### Crystals with the spinel structure: computed formation energy, density and lattice parameter a

Below are the formation energy, density and lattice parameter a of 13 crystals with the spinel structure. These were computed, not measured. We used MACE-MPA-0 as run in MACE. The mean atomic mass came from the formula alone, not from the calculations.

```json
[
  {"crystal": "In2HgS4", "formation energy (eV/atom)": -0.461, "density (g/cm³)": 5.53, "mean atomic mass (u)": 80, "a (Å)": 11.03},
  {"crystal": "Lu2CdS4", "formation energy (eV/atom)": -1.688, "density (g/cm³)": 5.68, "mean atomic mass (u)": 84, "a (Å)": 11.14},
  {"crystal": "Zr2SiN4", "formation energy (eV/atom)": -1.194, "density (g/cm³)": 5.32, "mean atomic mass (u)": 38, "a (Å)": 8.73},
  {"crystal": "Si2GeN4", "formation energy (eV/atom)": -0.729, "density (g/cm³)": 4.91, "mean atomic mass (u)": 26, "a (Å)": 7.94},
  {"crystal": "Co2CuS4", "formation energy (eV/atom)": -0.412, "density (g/cm³)": 4.79, "mean atomic mass (u)": 44, "a (Å)": 9.50},
  {"crystal": "ZnAl2S4", "formation energy (eV/atom)": -1.026, "density (g/cm³)": 3.19, "mean atomic mass (u)": 35, "a (Å)": 10.10},
  {"crystal": "ZnGa2O4", "formation energy (eV/atom)": -1.935, "density (g/cm³)": 5.90, "mean atomic mass (u)": 38, "a (Å)": 8.46},
  {"crystal": "In2CdS4", "formation energy (eV/atom)": -0.610, "density (g/cm³)": 4.71, "mean atomic mass (u)": 67, "a (Å)": 10.99},
  {"crystal": "V2ZnSe4", "formation energy (eV/atom)": -0.664, "density (g/cm³)": 5.33, "mean atomic mass (u)": 69, "a (Å)": 10.64},
  {"crystal": "CuRh2Se4", "formation energy (eV/atom)": -0.403, "density (g/cm³)": 6.86, "mean atomic mass (u)": 84, "a (Å)": 10.42},
  {"crystal": "Mg2ZrO4", "formation energy (eV/atom)": -3.055, "density (g/cm³)": 4.08, "mean atomic mass (u)": 29, "a (Å)": 8.72},
  {"crystal": "Cr2FeS4", "formation energy (eV/atom)": -0.547, "density (g/cm³)": 3.92, "mean atomic mass (u)": 41, "a (Å)": 9.92},
  {"crystal": "MgSc2O4", "formation energy (eV/atom)": -3.427, "density (g/cm³)": 3.46, "mean atomic mass (u)": 25, "a (Å)": 8.81}
]
```

Density and mean atomic mass tended to rise together. A higher density usually came with a higher mean atomic mass. Si2GeN4 went against this. Its density was higher than that of Cr2FeS4 (4.91 g/cm³ against 3.92 g/cm³). Yet its mean atomic mass was lower: 26 u against 41 u. More room per atom made Cr2FeS4 the less dense crystal. Its volume per atom was 17.433 Å³, against 8.926 Å³ for Si2GeN4. The heavier atoms of Cr2FeS4 did not outweigh this. Density is mean atomic mass over volume per atom.